**Table of mean nearest-neighbour distance and bulk modulus for crystals of space group P3m1**

Here is what I got for 10 crystals of space group P3m1. The table lists their mean nearest-neighbour distance and bulk modulus, all calculated with PET-OMAD-S in UPET 0.3.1.

| crystal | mean nearest-neighbour distance (Å) | bulk modulus (GPa) |
|---|---|---|
| Ti3AlN4 | 1.9391 | 201.72 |
| Al3GaIn4N8 | 1.9747 | 157.22 |
| HfV2CN2 | 2.0942 | 274.09 |
| ZrNbCN | 2.2315 | 251.01 |
| Ga6Sb2AsP3 | 2.4168 | 63.76 |
| MgZnSeS | 2.4184 | 57.49 |
| ZrHf3Al2C2 | 2.4364 | 124.58 |
| MgZn2TeSe2 | 2.4852 | 50.89 |
| Zn2TeSe | 2.4915 | 54.80 |
| Mg3Pb3SeS5 | 2.7388 | 61.55 |

Of all the entries, HfV2CN2 comes out with the highest bulk modulus (274.09 GPa), while the lowest bulk modulus belongs to MgZn2TeSe2 (50.89 GPa). Crystals with a larger mean nearest-neighbour distance mostly have a lower bulk modulus, though not in every case. It doesn't hold for every pair. For HfV2CN2 I get a mean nearest-neighbour distance of 2.0942 Å and a bulk modulus of 274.09 GPa, for Ti3AlN4 a mean nearest-neighbour distance of 1.9391 Å and a bulk modulus of 201.72 GPa, so HfV2CN2 has the larger mean nearest-neighbour distance but its bulk modulus is higher.